The table below lists the maximum shift of a host atom and outward shift of the neighbours of 10 oxygen vacancies in crystals that contain oxygen. All values were calculated with SevenNet-l3i5 in SevenNet 0.13.0.

```
crystal	crystal structure	defect	max. shift of a host atom (Å)	mean outward shift of neighbours (Å)
Si3Sn9O16	C222	O vacancy (site 5 of 6), cell of 27 atoms	0.38	0.38
Cr3AlCl4O4	–	O vacancy (next to 4 Cr), sheet, cell of 23 atoms	0.13	0.07
OsO2	rutile	O vacancy, cell of 23 atoms	0.07	0.01
Mg2ZnO3	C2/m	O vacancy (site 2 of 4), cell of 23 atoms	0.38	0.00
AlGaIn2O6	R3	O vacancy (site 2 of 2), cell of 39 atoms	0.45	-0.02
AlGa2InO6	Cm	O vacancy (next to 1 Al and 2 Ga), cell of 29 atoms	0.84	-0.03
ScGaO3	Cm	O vacancy (next to 1 Ga and 3 Sc), cell of 29 atoms	0.34	-0.03
Al2Ga2SiO8	C2/m	O vacancy (next to 2 Al and 1 Si), cell of 25 atoms	0.18	-0.03
Ba2TiPbO6	Fm-3m	O vacancy, cell of 29 atoms	0.32	-0.06
MgZnO2	Cmmm	O vacancy (site 2 of 2), cell of 31 atoms	0.22	-0.14
```

Of all the entries, the O vacancy in Si3Sn9O16 shows the largest outward shift of the neighbours (0.38 Å), while the O vacancy in MgZnO2 shows the smallest outward shift of the neighbours (−0.14 Å). The values given here reveal no systematic dependence of the maximum shift of a host atom on the outward shift of the neighbours.